**Computed minimum optical phonon frequency, lattice parameter a, maximum zone-centre phonon frequency without LO shift and bulk modulus of crystals of space group R3m that contain tellurium**

Each of the 6 crystals of space group R3m that contain tellurium in the table has been treated with PBE+D3(BJ) in CP2K 2026.2, and the minimum optical phonon frequency, lattice parameter a, maximum zone-centre phonon frequency without LO shift and bulk modulus given there are the results of these calculations.

| crystal | min. optical phonon at Γ (cm⁻¹) | a (Å) | max. phonon at Γ, no LO shift (cm⁻¹) | bulk modulus (GPa) |
|---|---|---|---|---|
| Cd2TeSe | 26.95 | 4.49 | 177 | 45.24 |
| LiAlTe2 | 42.83 | 4.31 | 438 | 33.15 |
| BiSbTe3 | 49.67 | 4.35 | 161 | 39.78 |
| ZnHgTeSe | 14.62 | 4.35 | 176 | 46.49 |
| GaInTe2 | 38.45 | 4.21 | 243 | 27.31 |
| CdHgTeSe | 20.34 | 4.51 | 161 | 43.33 |

- Crystals with a larger lattice parameter a tend to have a higher bulk modulus as well.
- A comparison of CdHgTeSe with ZnHgTeSe runs the other way. With 4.51 Å against 4.35 Å, the lattice parameter a of CdHgTeSe is larger, while its bulk modulus, 43.33 GPa against 46.49 GPa, is lower.
- No crystal in the table exceeds CdHgTeSe in lattice parameter a (4.51 Å), and none falls below GaInTe2 (4.21 Å).
- Taken together, the 3 crystals that contain selenium reach a mean lattice parameter a of 4.45 Å. For the remaining crystals the mean is 4.29 Å.